Point defects in crystals that contain strontium: maximum atomic spin moment and maximum atomic orbital moment

The table below lists the maximum atomic spin moment and maximum atomic orbital moment of 7 point defects in crystals that contain strontium, all calculated with PBEsol+SOC in VASP 6.6.1. The atomic positions and cell shapes come from an earlier relaxation with r2SCAN, a different method from the one used for the values themselves.

| crystal | crystal structure | defect | max. spin moment of an atom (μB) | max. orbital moment of an atom (μB) |
|---|---|---|---|---|
| SrPdAs | P6_3/mmc | Co-doped, cell of 24 atoms | 1.53 | 0.08 |
| SrTiO3 | cubic perovskite | Mn-doped, cell of 40 atoms | 2.60 | 0.02 |
| SrO | rock salt | Si-doped, cell of 32 atoms | 0.46 | 0.01 |
| SrRu2O6 | P-31m | Cl-doped, cell of 27 atoms | 0.57 | 0.01 |
| SrMoO4 | I4_1/a | Ti-doped, cell of 24 atoms | 0.52 | 0.01 |
| SrO2 | Cmcm | Y-doped, cell of 36 atoms | 0.41 | 0.00 |
| Sr2In2O5 | Ima2 | P-doped, cell of 36 atoms | 0.33 | 0.00 |

The maximum atomic spin moment ranges from 0.33 μB for P-doped Sr2In2O5 up to 2.60 μB for Mn-doped SrTiO3. As a rule of thumb, the maximum atomic orbital moment follows the maximum atomic spin moment here. A crystal whose maximum atomic spin moment is larger mostly has a maximum atomic orbital moment that is larger. Compare Mn-doped SrTiO3 and Co-doped SrPdAs: the maximum atomic spin moment is larger for Mn-doped SrTiO3 (2.60 μB, against 1.53 μB), while the maximum atomic orbital moment is smaller (0.02 μB, against 0.08 μB).